### Calculated mean nearest-neighbour distance, density and formation energy for crystals that contain sulfur

Take 10 crystals that contain sulfur. Their mean nearest-neighbour distance, density and formation energy were worked out with PET-OMAD-S+D3(BJ) in UPET, and that is what the table shows. Unlike the other columns, the mean atomic mass follows from the formula alone.

| crystal | mean nearest-neighbour distance (Å) | density (g/cm³) | formation energy (eV/atom) | mean atomic mass (u) |
|---|---|---|---|---|
| Ir2SbAsS2 (P2_1) | 2.375 | 10.68 | -0.640 | 107.54 |
| WSeS (R3m) | 2.431 | 9.30 | -0.797 | 98.29 |
| WMoTe3S (Pmn2_1) | 2.598 | 8.94 | -0.324 | 115.77 |
| W4SeS7 (Pm) | 2.398 | 8.54 | -0.967 | 86.56 |
| Hg4Te2SeS (Aem2) | 2.610 | 8.23 | -0.103 | 146.07 |
| Cd3Se2S (Imm2) | 2.534 | 5.59 | -0.539 | 87.87 |
| Cu2ZnSnS4 (I-4) | 2.275 | 4.85 | -0.542 | 54.93 |
| LiGaSeS (P2/m) | 2.514 | 4.64 | -0.917 | 46.92 |
| ZnGa2S4 (spinel) | 2.334 | 4.43 | -0.790 | 47.58 |
| Na2Al2Se3S (P3m1) | 2.366 | 3.27 | -0.831 | 46.11 |

If you run down the column, Hg4Te2SeS has the highest formation energy at -0.103 eV/atom, and W4SeS7 has the lowest at -0.967 eV/atom. There is a tendency here: where the mean atomic mass is higher, the formation energy is usually higher too. The tendency does not hold for every pair. WSeS has the higher mean atomic mass (98.29 u against 54.93 u for Cu2ZnSnS4), yet its formation energy of -0.797 eV/atom is lower than that of Cu2ZnSnS4, at -0.542 eV/atom. The mean atomic mass of W4SeS7 is 86.56 u and that of Cd3Se2S is 87.87 u, about the same. Their formation energies, though, come out quite different: -0.967 eV/atom and -0.539 eV/atom.